# Crystals of space group Pm-3m that contain carbon, calculated density of states near the Fermi level and longitudinal speed of sound

Calculated values (PBEsol, VASP) of the density of states near the Fermi level and longitudinal speed of sound are tabulated for 9 crystals of space group Pm-3m that contain carbon.

| crystal | DOS within 0.2 eV of the Fermi level (states/eV per atom) | longitudinal speed of sound (km/s) |
|---|---|---|
| Ti4CN3 | 0.363 | 10.428 |
| Sc4CN3 | 0.236 | 9.556 |
| ZrV3C4 | 0.547 | 9.377 |
| Ti3AlC | 0.578 | 8.486 |
| Sc3AlC | 0.234 | 8.317 |
| Zr4CN3 | 0.290 | 8.226 |
| TiTa3C4 | 0.294 | 7.188 |
| Sc3PbC | 0.500 | 5.798 |
| La3PbC | 0.544 | 3.966 |

The longitudinal speed of sound ranges from 3.966 km/s for La3PbC to 10.428 km/s for Ti4CN3. In this set, the density of states near the Fermi level and the longitudinal speed of sound appear unrelated. For ZrV3C4 and La3PbC, the densities of states near the Fermi level nearly coincide at 0.547 states/eV per atom and 0.544 states/eV per atom, whereas the longitudinal speed of sound is 9.377 km/s for ZrV3C4 and 3.966 km/s for La3PbC. Mean longitudinal speed of sound: 9.403 km/s for the 3 crystals that contain nitrogen, 7.189 km/s for all others.